Table of density of states near the Fermi level, outward shift of the neighbours, maximum atomic spin moment and maximum shift of a host atom: point defects in crystals that contain nickel

For 13 point defects in crystals that contain nickel I calculated the density of states near the Fermi level, outward shift of the neighbours, maximum atomic spin moment and maximum shift of a host atom with PBE, using VASP 6.6.1. The results are in the table.

```
crystal    crystal structure                                                                         defect  DOS within 0.4 eV of the Fermi level (states/eV per atom)  mean outward shift of neighbours (Å)  max. spin moment of an atom (μB)  max. shift of a host atom (Å)
MnNiSb          half-Heusler                                                   Ni vacancy, cell of 23 atoms                                                       0.35                                -0.056                               3.8                          0.074
Ti4Al11Ni               P4mm                                     Ti vacancy (site 3 of 4), cell of 31 atoms                                                       0.49                                -0.081                               0.0                          0.168
Al2CoNi                 Imm2                                     Co vacancy (site 3 of 3), cell of 23 atoms                                                       0.51                                -0.050                               0.5                          0.072
Al3Co2Ni               P-3m1                                                   Co vacancy, cell of 35 atoms                                                       0.52                                -0.056                               0.6                          0.085
MnInNi2              Heusler                                            Ni-on-Mn antisite, cell of 32 atoms                                                       0.73                                -0.011                               3.6                          0.023
FeNiP                  P-62m                     Fe-on-P antisite (next to 3 Fe and 6 Ni), cell of 27 atoms                                                       0.73                                 0.068                               2.9                          0.096
InNi3Bi                P-6m2                                            Ni-on-In antisite, cell of 30 atoms                                                       0.86                                -0.102                               0.4                          0.110
FeNi3             Cu3Au type                                                   Fe vacancy, cell of 31 atoms                                                       0.89                                -0.019                               2.9                          0.019
CoNiCu4                 R-3m                                            Ni-on-Co antisite, cell of 24 atoms                                                       0.99                                -0.009                               1.6                          0.009
Fe6NiPt               P4/mmm                                    Fe vacancy (next to 8 Fe), cell of 31 atoms                                                       1.00                                -0.088                               2.9                          0.088
MnNi3             Cu3Au type                                                   Mn vacancy, cell of 31 atoms                                                       1.15                                -0.042                               3.3                          0.042
FeCoNi                  P3m1  Ni-on-Fe antisite, +1.5% biaxial strain in the (0001) plane, cell of 27 atoms                                                       1.21                                -0.011                               2.6                          0.019
FeNi6Pt               P4/mmm                           Ni vacancy (next to 4 Fe and 8 Ni), cell of 31 atoms                                                       1.23                                -0.028                               2.9                          0.039
```

As a rule in this table, a larger outward shift of the neighbours goes together with a smaller maximum shift of a host atom. I note the Fe-on-P antisite in FeNiP against the Mn vacancy in MnNi3 as an exception: the outward shift of the neighbours is 0.068 Å vs. -0.042 Å, so the outward shift of the neighbours of the Fe-on-P antisite in FeNiP is larger, while its maximum shift of a host atom, 0.096 Å, is larger than the 0.042 Å I get for the Mn vacancy in MnNi3. I get the largest maximum shift of a host atom for the Ti vacancy in Ti4Al11Ni, at 0.168 Å, and the smallest maximum shift of a host atom for the Ni-on-Co antisite in CoNiCu4, at 0.009 Å.